Density and volume per atom of crystals of two elements

For 6 crystals of two elements, I computed the density and volume per atom with the unnamed code at the PBEsol level, and the results are collected in the following table. The column of mean atomic masses is derived from the formulas alone.

```
crystal,structure,density (g/cm³),mean atomic mass (u),volume per atom (Å³)
WTe,P4/nmm,10.37,155.72,24.9
WTe,rock salt,12.00,155.72,21.6
Y5Ge3,P6_3/mcm,5.65,82.80,24.3
MoS2,R3m,4.94,53.36,17.9
AlFe,CsCl type,5.97,41.41,11.5
AlO2,Pnma,3.07,19.66,10.6
```

The table shows a general trend of higher densities in crystals with higher mean atomic masses. The tendency does not hold for Y5Ge3 and AlFe. The mean atomic mass is 82.80 u for Y5Ge3 and 41.41 u for AlFe, so it is higher for Y5Ge3, whereas the density of Y5Ge3 (5.65 g/cm³) is lower than that of AlFe (5.97 g/cm³).

Y5Ge3 has heavier atoms than AlFe but is still less dense, since each atom takes up more room (24.3 Å³ against 11.5 Å³). At 12.00 g/cm³, the density of WTe (rock salt) is the highest in the set. The lowest density belongs to AlO2, with 3.07 g/cm³.